The table lists lattice parameter a and elastic constant C13 for 8 crystals of space group P-3m1 that contain tellurium, calculated at the PBE+D3(BJ) level with the unnamed code.

```
crystal	a (Å)	C13 (GPa)
Re2TeSe3	3.27	30.98
Bi3Te2O	4.08	30.50
Bi3Te2Se	4.36	29.23
Bi3Te2S	4.32	27.83
HfTiTe4	3.79	17.79
HfSnTe4	4.00	16.49
Mo2TeSe3	3.33	13.99
W2TeSe3	3.33	13.64
```

Knowing the lattice parameter a of a crystal here says little about its elastic constant C13. The elastic constant C13 ranges from 13.64 GPa for W2TeSe3 to 30.98 GPa for Re2TeSe3.